Work function and mean nearest-neighbour distance for a set of single layers

The table lists work function and mean nearest-neighbour distance for 10 single layers, calculated with LDA in GPAW.

```
crystal,work function (eV),mean nearest-neighbour distance (Å)
NbVS4,6.2,2.35
NbO2,7.3,2.04
ZrHfSn2Se8,5.9,2.65
NbVO4,7.6,1.93
TaO2,7.1,2.05
Nb3Cl8,4.7,2.43
ZrPtSe4,5.1,2.54
Sb,4.0,2.80
GeTeSe,5.2,2.64
Nb4TeSe4S3,5.1,2.51
```

Sb has the largest mean nearest-neighbour distance in the table (2.80 Å), and NbVO4 has the smallest mean nearest-neighbour distance (1.93 Å). On the whole, the work function is smaller for crystals whose mean nearest-neighbour distance is larger. The tendency fails for ZrHfSn2Se8 compared with Nb3Cl8. Its mean nearest-neighbour distance is larger (2.65 Å against 2.43 Å), but its work function is larger (5.9 eV against 4.7 eV).